Elastic constant C33, elastic constant C13, elastic constant C11 and mean nearest-neighbour distance across crystals of three elements

For 9 crystals of three elements, elastic constant C33, elastic constant C13, elastic constant C11 and mean nearest-neighbour distance were calculated with PET-OMat-S, using UPET. The results are tabulated below.

| crystal | C33 (GPa) | C13 (GPa) | C11 (GPa) | mean nearest-neighbour distance (Å) |
|---|---|---|---|---|
| LiAuI2 (R3m) | 29.7 | 13 | 36 | 2.80 |
| LiLaNi (P-62m) | 73.0 | 39 | 62 | 2.79 |
| Si7Ge2Sn (R3m) | 158.5 | 32 | 146 | 2.41 |
| Ti6GaPb (P-6m2) | 192.8 | 73 | 154 | 2.89 |
| Cu2Hg2N (P4/mmm) | 37.1 | 29 | 175 | 2.26 |
| NaRu3Si2 (P6/mmm) | 269.1 | 130 | 178 | 2.56 |
| Ti3P2S3 (P-62m) | 125.5 | 30 | 219 | 2.44 |
| Fe2Pd3Pt3 (P4mm) | 230.1 | 140 | 233 | 2.75 |
| TaVO4 (P-42_1m) | 377.6 | 144 | 278 | 1.98 |

The table shows a tendency for elastic constant C13 to follow elastic constant C33. Crystals with a higher elastic constant C33 mostly have a higher elastic constant C13. The tendency does not hold for Si7Ge2Sn and LiLaNi. Despite a higher elastic constant C33 (158.5 GPa against 73.0 GPa), Si7Ge2Sn has a lower elastic constant C13, 32 GPa against 39 GPa.